Crystals that contain silicon, with computed elastic constant C13 and volume per atom

The following values of elastic constant C13 and volume per atom were computed for 19 crystals that contain silicon. All calculations were performed with PET-OMat-S in UPET 0.3.1.

| crystal | C13 (GPa) | volume per atom (Å³) |
|---|---|---|
| Ru4SiGe (P-6) | 165.1 | 14.1 |
| TiWSiC (R3m) | 159.3 | 13.1 |
| Ru3Si2 (P-6m2) | 142.4 | 14.8 |
| Mn4GaCo2Si (P-4m2) | 140.1 | 11.5 |
| Cr6AlSiC4 (P-6m2) | 136.9 | 10.1 |
| Pd3Ru2Si10 (I4/mmm) | 135.9 | 15.8 |
| Ni2PtIrSi2 (P3m1) | 127.2 | 13.4 |
| Nb2CoNi2Si4 (P3m1) | 124.2 | 14.7 |
| Co2PdSi6 (P-3m1) | 113.8 | 13.9 |
| MnSi2 (P4/mmm) | 110.9 | 13.3 |
| VSiGe (P4/nmm) | 81.0 | 13.9 |
| ZrHfCu2Si4 (P4mm) | 78.4 | 15.4 |
| ZnSiN2 (R3m) | 76.9 | 10.8 |
| Mg2SiGeO6 (R3) | 72.4 | 9.6 |
| Si4GeSn3C8 (R3m) | 58.2 | 12.9 |
| La2FeRuSi2 (P-4m2) | 30.6 | 21.1 |
| BaSrSi4 (P-3m1) | 24.1 | 24.7 |
| ZnFe6Si (R-3m) | 18.1 | 11.3 |
| SiC (P-6m2) | -138.3 | 11.1 |

When the elastic constant C13 is compared with the volume per atom, no consistent pattern is found for these crystals. The highest elastic constant C13 in the table is found for Ru4SiGe, at 165.1 GPa, and the lowest elastic constant C13 for SiC, at -138.3 GPa.